Below are WC results for 11 crystals of two elements. The calculations were run in SIESTA and give the density of states near the Fermi level, volume per atom and Fermi velocity of each crystal.

| crystal | structure | DOS within 0.2 eV of the Fermi level (states/eV per atom) | volume per atom (Å³) | mean Fermi velocity (×10⁵ m/s) |
|---|---|---|---|---|
| SiC | rock salt | 0.158 | 8.4 | 5.2 |
| YC2 | I4/mmm | 0.255 | 13.5 | 9.5 |
| AlRh | CsCl type | 0.270 | 13.3 | 5.2 |
| LiPd | WC type | 0.312 | 13.5 | 7.6 |
| SrPb | Cmcm | 0.415 | 35.5 | 4.9 |
| LaAu | Cmcm | 0.720 | 26.3 | 4.4 |
| AuPt | CsCl type | 0.794 | 16.2 | 4.3 |
| HfSn | CsCl type | 1.317 | 21.8 | 3.6 |
| Ni3Pt | Pmmm | 1.564 | 11.8 | 2.3 |
| NbRu | CsCl type | 1.567 | 15.6 | 3.4 |
| RbO | zinc blende | 4.443 | 29.9 | 0.7 |

Crystals with a higher Fermi velocity tend to have a lower density of states near the Fermi level. The trend is not strict. An example against the trend is LiPd. Its Fermi velocity of 7.6 ×10⁵ m/s exceeds the 5.2 ×10⁵ m/s of SiC. Its density of states near the Fermi level of 0.312 states/eV per atom is nonetheless higher than that of SiC, which is 0.158 states/eV per atom. The density of states near the Fermi level of RbO is the highest in this set, at 4.443 states/eV per atom. At the other end, SiC has a density of states near the Fermi level of 0.158 states/eV per atom.